# Table of volume per atom, elastic constant C33, elastic constant C11 and maximum zone-centre phonon frequency without LO shift for a set of crystals that contain indium

Here are 11 crystals that contain indium with their volume per atom, elastic constant C33, elastic constant C11 and maximum zone-centre phonon frequency without LO shift. Every value was computed with MACE-MPA-0+D3(BJ), and the runs were done in MACE 0.3.16.

```
crystal     structure  volume per atom (Å³)  C33 (GPa)  C11 (GPa)  max. phonon at Γ, no LO shift (cm⁻¹)
LaInTe3          P3m1                36.910       43.1      41.26                                 179.7
GaIn3Se2S2       P3m1                27.198       44.8      76.06                                 283.2
Ga3In5Se8        P3m1                28.064       46.6      73.62                                 275.1
InAgSe2         P-4m2                27.826       60.8      64.75                                 197.7
In5AsP4         I-4m2                26.457       90.8     112.87                                 329.4
In5As3P2          R3m                27.560      110.4     102.09                                 328.3
AlGaIn3As5        R3m                26.247      114.2     100.36                                 346.8
LaIn2AsO6       P-3m1                14.719      149.0     183.33                                 570.8
ScGa2InO6       P-3m1                11.475      256.7     262.45                                 653.0
Al2GaIn3N6       P3m1                13.164      284.3     228.59                                 768.1
Al4GaInN6        P3m1                11.387      330.8     310.20                                 813.1
```

As a rule, though not without exceptions, a crystal with a higher maximum zone-centre phonon frequency without LO shift in this table also has a higher elastic constant C11. An exception to this trend shows up with AlGaIn3As5 and In5AsP4. Although AlGaIn3As5 has the higher maximum zone-centre phonon frequency without LO shift of the two (346.8 cm⁻¹ against 329.4 cm⁻¹), its elastic constant C11 is lower, at 100.36 GPa against 112.87 GPa. The mean elastic constant C11 is 213.05 GPa among the 3 crystals that contain aluminium and 114.55 GPa among the rest. Al4GaInN6 stands out with the highest elastic constant C11 in the table (310.20 GPa), and LaInTe3 has the lowest elastic constant C11 (41.26 GPa).